## Crystals of space group P6_3/m and their calculated mean nearest-neighbour distance, density and formation energy

The table below gives mean nearest-neighbour distance, density and formation energy for 13 crystals of space group P6_3/m. All values were obtained from PBEsol calculations carried out in Quantum ESPRESSO 7.5.

| crystal | mean nearest-neighbour distance (Å) | density (g/cm³) | formation energy (eV/atom) |
|---|---|---|---|
| LaCl3 | 2.92 | 3.9 | −2.515 |
| SiP2O7 | 1.55 | 2.9 | −2.420 |
| YCl3 | 2.75 | 3.5 | −2.371 |
| Ti3S4 | 2.40 | 3.5 | −1.611 |
| SiAs2O7 | 1.72 | 3.7 | −1.563 |
| Si3N4 | 1.74 | 3.2 | −1.257 |
| Sr3CrN3 | 2.11 | 4.5 | −0.959 |
| Sr3FeN3 | 2.11 | 4.7 | −0.780 |
| Nb3Te4 | 2.79 | 7.4 | −0.473 |
| TlMo3Te3 | 2.84 | 8.3 | −0.247 |
| Y3Cu2 | 2.76 | 5.7 | −0.090 |
| Y3FeCu | 2.79 | 5.8 | 0.040 |
| Si3Sb4 | 2.62 | 4.3 | 0.393 |

The largest mean nearest-neighbour distance in the table belongs to LaCl3 (2.92 Å), and the smallest to SiP2O7 (1.55 Å). As a rule, though not without exceptions, the crystals with the higher densities also show the larger mean nearest-neighbour distances. An example that departs from the trend is Y3Cu2. Its density of 5.7 g/cm³ lies above the 3.9 g/cm³ of LaCl3, yet its mean nearest-neighbour distance is smaller: 2.76 Å against 2.92 Å. The tendency likewise fails for Sr3CrN3 and YCl3. At 4.5 g/cm³, the density of Sr3CrN3 is higher than the 3.5 g/cm³ of YCl3, while its mean nearest-neighbour distance, at 2.11 Å, is smaller than that of YCl3 (2.75 Å).